**Results for crystals of space group I4_1md: density, mean nearest-neighbour distance and formation energy**

The table below lists the density, mean nearest-neighbour distance and formation energy of 9 crystals of space group I4_1md, calculated with LDA in SIESTA. The mean atomic mass is obtained from the formula of each compound and is therefore not an outcome of the calculations.

\begin{tabular}{lrrrr}
\hline
crystal & density (g/cm³) & mean nearest-neighbour distance (Å) & mean atomic mass (u) & formation energy (eV/atom) \\
\hline
GaIrO4 & 8.9 & 1.92 & 54.32 & -1.5951 \\
IrRuO4 & 9.7 & 1.93 & 59.55 & -1.4646 \\
SiGeO4 & 5.4 & 1.78 & 27.45 & -2.5989 \\
HfSiO4 & 7.6 & 1.80 & 45.10 & -3.3785 \\
NbBi & 11.2 & 2.85 & 150.94 & 0.2833 \\
NbP & 6.7 & 2.51 & 61.94 & -1.1203 \\
HfVO4 & 7.6 & 1.92 & 48.90 & -3.3370 \\
AlIrO4 & 8.3 & 1.87 & 47.20 & -2.1491 \\
HfTiO4 & 7.3 & 1.95 & 48.39 & -3.7354 \\
\hline
\end{tabular}

Ordering the crystals by mean atomic mass shows that the formation energy mostly follows. Those with a higher mean atomic mass usually have a higher formation energy. A counterexample is provided by HfTiO4 and SiGeO4. The former has the higher mean atomic mass, 48.39 u as opposed to 27.45 u, but the lower formation energy, -3.7354 eV/atom as opposed to -2.5989 eV/atom. The highest formation energy in the table belongs to NbBi (0.2833 eV/atom), whereas the lowest formation energy is found for HfTiO4 (-3.7354 eV/atom). The 3 crystals that contain hafnium have a mean formation energy of -3.4836 eV/atom, compared with -1.4408 eV/atom for the remaining ones.